Calculated values of minimum direct gaps for 7 crystals that contain nitrogen follow. Method: G0W0@PBE, program: VASP. Structures were relaxed beforehand with PBEsol. Mean atomic mass needs no calculation. The formula fixes it.

```
crystal       structure  mean atomic mass (u)  minimum direct gap (eV)
Sr2BIN2            R-3m                 56.83                     4.34
YSc2InN4           Pmm2                 43.71                     1.47
MgMoN2         P6_3/mmc                 37.07                     2.18
AlGa2N3            Immm                 34.74                     2.56
ScAl2GaN4          P4mm                 28.08                     1.91
ScAl3N4           Pm-3m                 22.74                     3.55
LiMgN      half-Heusler                 15.08                     3.73
```

Sr2BIN2 has the largest minimum direct gap in the table, 4.34 eV, and YSc2InN4 the smallest, 1.47 eV. The minimum direct gap and the mean atomic mass do not follow each other in any clear way here. 3 entries contain scandium. Their minimum direct gap averages 2.31 eV, compared with 3.20 eV for the others.